### Calculated Debye temperature, lattice parameter a and elastic constant C11 of crystals of the NiAs type

The following values of Debye temperature, lattice parameter a and elastic constant C11 were obtained from PET-OMat-S calculations in UPET for 17 crystals of the NiAs type.

| crystal | elastic Debye temperature (K) | a (Å) | C11 (GPa) |
|---|---|---|---|
| AuBi | 77 | 4.6185 | 75.5 |
| AuSn | 154 | 4.4400 | 84.1 |
| PtPb | 148 | 4.4077 | 93.1 |
| PdPb | 143 | 4.2875 | 89.8 |
| PtSb | 169 | 4.2016 | 149.9 |
| ScTe | 268 | 4.1969 | 88.7 |
| CuSn | 234 | 4.1859 | 100.1 |
| NiTe | 253 | 4.0078 | 144.8 |
| NiSe | 260 | 3.6993 | 151.8 |
| TiAs | 389 | 3.6447 | 157.4 |
| ScS | 466 | 3.6284 | 135.1 |
| NiS | 251 | 3.4472 | 163.1 |
| HfSe | 355 | 3.4461 | 221.9 |
| ZrN | 632 | 3.1913 | 439.8 |
| HfN | 474 | 3.1551 | 459.9 |
| TaN | 516 | 2.9125 | 581.6 |
| AgPt | 245 | 2.8194 | 273.4 |

- Of all crystals listed, ZrN has the highest Debye temperature (632 K), while AuBi has the lowest (77 K).
- The table shows a tendency for the lattice parameter a to be smaller in crystals whose Debye temperature is higher.
- An exception is found in TiAs and AgPt: although the Debye temperature of TiAs is higher (389 K against 245 K), its lattice parameter a is larger than that of AgPt (3.6447 Å against 2.8194 Å).
- Similarly, ScTe and NiS do not conform. The Debye temperature of ScTe, 268 K, is higher than the 251 K of NiS. Even so, the lattice parameter a of ScTe (4.1969 Å) is larger than that of NiS (3.4472 Å).
- The 3 crystals that contain nitrogen have a mean Debye temperature of 541 K, while the others have a mean of 244 K.